**Calculated minimum direct gap, volume per atom and density of crystals of space group R3m that contain arsenic**

For 7 crystals of space group R3m that contain arsenic I ran LDA calculations in CP2K. The table shows the resulting minimum direct gap, volume per atom and density. The average atomic mass is fixed by the formula, so it doesn't depend on the calculations.

| crystal | minimum direct gap (eV) | volume per atom (Å³) | mean atomic mass (u) | density (g/cm³) |
|---|---|---|---|---|
| Al3Ga2As2P3 | 1.308 | 20.82 | 46.32 | 3.69 |
| Al3BAs4 | 0.511 | 20.08 | 48.93 | 4.05 |
| Al3GaAs3P | 1.380 | 21.70 | 50.80 | 3.89 |
| Al2Ga3As3P2 | 1.123 | 21.30 | 54.98 | 4.29 |
| GaAl3As4 | 1.238 | 22.30 | 56.29 | 4.19 |
| Al2Ga3As5 | 0.844 | 22.26 | 63.77 | 4.76 |
| In7AsP6 | 0.236 | 25.28 | 76.04 | 4.99 |

I see a tendency for a higher mean atomic mass to come with a higher density, with a few entries that don't follow it. I'd point to Al3GaAs3P and Al3BAs4 as one exception. The mean atomic mass is 50.80 u for Al3GaAs3P and 48.93 u for Al3BAs4, while the density is 3.89 g/cm³ for Al3GaAs3P and 4.05 g/cm³ for Al3BAs4, so the density of Al3GaAs3P is lower despite its higher mean atomic mass. Although its atoms are heavier, Al3GaAs3P is the less dense of the two because they take up more room: 21.70 Å³ per atom against 20.08 Å³ for Al3BAs4. I get the highest density for In7AsP6, 4.99 g/cm³, and the lowest density for Al3Ga2As2P3, 3.69 g/cm³.